**Calculated values of lattice parameter a, elastic constant C11, elastic constant C13 and elastic constant C12 for crystals of space group P3m1 that contain sulfur**

I computed the lattice parameter a, elastic constant C11, elastic constant C13 and elastic constant C12 of 14 crystals of space group P3m1 that contain sulfur at the SevenNet-0 level with SevenNet 0.13.0, and the table below summarizes the values.

\begin{tabular}{lrrrr}
\hline
crystal & a (Å) & C11 (GPa) & C13 (GPa) & C12 (GPa) \\
\hline
GaCuS2 & 3.81 & 92.6 & 39.67 & 59.63 \\
Zn3BeS4 & 3.76 & 115.2 & 43.95 & 54.70 \\
MgCu2SeS2 & 3.85 & 86.1 & 48.97 & 53.24 \\
Zn7HgTe2S6 & 4.02 & 84.7 & 39.30 & 48.67 \\
Zn6Hg2SeS7 & 3.96 & 92.3 & 38.77 & 48.44 \\
MgZn2SeS2 & 3.97 & 94.2 & 37.73 & 46.51 \\
Zn4TeSe2S & 4.08 & 81.7 & 36.23 & 46.32 \\
Mn3TeS2 & 4.13 & 78.7 & 42.29 & 45.89 \\
Zn2CdHgS4 & 4.02 & 81.1 & 37.74 & 44.94 \\
MgMn5Se3S3 & 4.09 & 70.8 & 39.88 & 41.62 \\
MgZnSeS & 4.04 & 83.9 & 36.40 & 40.92 \\
ZnHg2S3 & 4.10 & 74.2 & 35.67 & 40.75 \\
RbLiSO & 4.75 & 32.3 & 17.16 & 33.27 \\
Mg3TeS2 & 4.20 & 70.4 & 26.48 & 33.11 \\
\hline
\end{tabular}

Crystals with a larger lattice parameter a tend to have a lower elastic constant C11, although the trend is not without exceptions. This does not hold for MgZn2SeS2 and MgCu2SeS2. Although the lattice parameter a of MgZn2SeS2 is larger (3.97 Å compared with 3.85 Å), its elastic constant C11 of 94.2 GPa is higher than the 86.1 GPa of MgCu2SeS2. I obtain the largest lattice parameter a for RbLiSO, with 4.75 Å, and the smallest for Zn3BeS4, with 3.76 Å.